Surface energy and band gap of films that contain aluminium

We calculated surface energy and band gap for 10 films that contain aluminium. All values come from PBEsol calculations carried out in Quantum ESPRESSO.

```
crystal,crystal structure,film,surface energy (J/m²),band gap (eV)
AlIn2As3(11-20),P3m1,8.4 Å,0.57,1.1
Li3Al2GaO6(100),C2/m,13.0 Å,2.10,2.5
AlInAg2Se4(100),I-4,15.0 Å,0.60,0.4
Al2InAsP2(100),Imm2,6.0 Å,0.86,0.4
GaAlP2(001),Pmmn,14.4 Å,0.70,0.0
AlIn2Sb3(100),I-4m2,9.1 Å,0.49,0.7
Al2B2SbAs3(010),Cm,9.3 Å,0.65,0.4
AlBN2(010),Pmc2_1,20.1 Å,2.96,2.0
Al4Co3Ru(110),P4/mmm,6.1 Å,2.47,0.0
Al2CoCu(110),P4/mmm,4.0 Å,1.86,0.0
```

The band gap and the surface energy vary largely independently of one another across the table.